### Overview of the volume per atom, shear modulus and transverse speed of sound of crystals that contain aluminium

Using VASP 6.6.1 with PBE, I obtained the volume per atom, shear modulus and transverse speed of sound of 8 crystals that contain aluminium, listed in the table below.

```
crystal     structure  volume per atom (Å³)  shear modulus (GPa)  transverse speed of sound (km/s)
Sc4AlN5          R-3m                10.940                145.6                              5.88
HfAl2SnO6      P4/mmm                10.274                117.9                              4.04
Al6As3PN2        P31m                17.913                 48.9                              3.77
AlGaInP3           Cm                22.542                 42.0                              3.35
Ti2AlCu          Pmmm                15.277                 52.9                              3.24
Al3Rh2Ir        P-3m1                13.592                 98.8                              3.18
TiAlIr           P3m1                15.393                 53.6                              2.36
AlGaAg2Te4        I-4                31.532                 16.7                              1.76
```

In this set, the volume per atom is largest for AlGaAg2Te4 and smallest for HfAl2SnO6. Looking at the volumes per atom and shear moduli together, a larger volume per atom is mostly accompanied by a lower shear modulus. The tendency does not hold for Sc4AlN5 and HfAl2SnO6. The volume per atom of Sc4AlN5 is larger (10.940 Å³, against 10.274 Å³ for HfAl2SnO6). Its shear modulus is higher (145.6 GPa, against 117.9 GPa). These calculations do not show whether all of these crystals can be made. Some of them exist only on paper.